## Calculated distance to the site's neighbours and change in volume per atom of point defects in crystals that contain tellurium

We report calculated distance to the site's neighbours and change in volume per atom for 10 point defects in crystals that contain tellurium. Calculations used PBE+D3(BJ) in the unnamed plane-wave code.

| crystal | crystal structure | defect | mean distance to neighbours (Å) | change in volume (%) |
|---|---|---|---|---|
| BiSb3Te5Se | R3m | Sn-doped, cell of 40 atoms | 3.09 | −0.860 |
| Mo4Te3Se2S3 | Cm | 8.33% I | 2.79 | −0.232 |
| NbWTe2Se2 | P-6m2 | P-doped, cell of 24 atoms | 2.44 | −1.525 |
| Bi2Sb4Te9 | Cm | Br-doped, cell of 30 atoms | 3.23 | 0.055 |
| In4TeSeS2 | P3m1 | Sb-doped, −1.5% biaxial strain in the (0001) plane, cell of 32 atoms | 2.83 | 0.460 |
| WMo3Te7S | Pm | As-doped, cell of 48 atoms | 2.54 | −0.414 |
| Mo2TeSe3 | P3m1 | Bi-doped, −1.5% biaxial strain in the (0001) plane, cell of 24 atoms | 2.85 | 1.944 |
| As2Te3 | C2/m | Mg-doped, cell of 30 atoms | 2.91 | −1.003 |
| GaIn3Te2Se2 | P3m1 | Sb-doped, cell of 32 atoms | 2.67 | 0.529 |
| TaW3Te2S6 | P3m1 | Sb-doped, cell of 36 atoms | 3.01 | −0.255 |

Distance to the site's neighbours and change in volume per atom show no systematic correlation here. Among the listed crystals, distance to the site's neighbours is largest for Br-doped Bi2Sb4Te9 (3.23 Å) and smallest for P-doped NbWTe2Se2 (2.44 Å). Distance to the site's neighbours is almost the same for Sb-doped In4TeSeS2 and Bi-doped Mo2TeSe3 (2.83 Å, 2.85 Å), whereas their change in volume per atom values are 0.460 % and 1.944 %.